Point defects in crystals that contain carbon: change in volume per atom, distance to the site's neighbours and density of states near the Fermi level

For 9 point defects in crystals that contain carbon we tabulate the change in volume per atom, distance to the site's neighbours and density of states near the Fermi level. These are computed results, obtained with PBE+D3(BJ) using VASP 6.6.1.

| crystal | crystal structure | defect | change in volume (%) | mean distance to neighbours (Å) | DOS within 0.4 eV of the Fermi level (states/eV per atom) |
|---|---|---|---|---|---|
| GePb2C | P-4m2 | 25% P | -0.982 | 2.70 | 0.30 |
| As2TeC2 | P-3m1 | Se-doped, cell of 35 atoms | -0.872 | 2.36 | 0.24 |
| VBiC2 | P3m1 | 25% Zr | 5.877 | 2.22 | 0.40 |
| Ta2CS2 | R-3m | Bi-doped, cell of 35 atoms | 3.290 | 2.99 | 0.27 |
| Nb2CS2 | R-3m | 7.14% Ta | 0.124 | 2.34 | 0.28 |
| GeSn3C2 | P3m1 | 25% N | 1.303 | 2.25 | 0.25 |
| LaB2C2 | P4/mbm | 25% P | 10.090 | 1.87 | 0.23 |
| Pb2Se2C | I-4m2 | N-doped, cell of 25 atoms | -0.069 | 2.36 | 0.33 |
| YCI | C2/m | 12.5% Sc | -1.345 | 2.48 | 0.26 |

We find no clear pattern linking the density of states near the Fermi level to the distance to the site's neighbours in this set. With distances to the site's neighbours of 2.22 Å and 2.25 Å, VBiC2 with 25% Zr and GeSn3C2 with 25% N are close in this respect, yet the density of states near the Fermi level is 0.40 states/eV per atom for the one and 0.25 states/eV per atom for the other.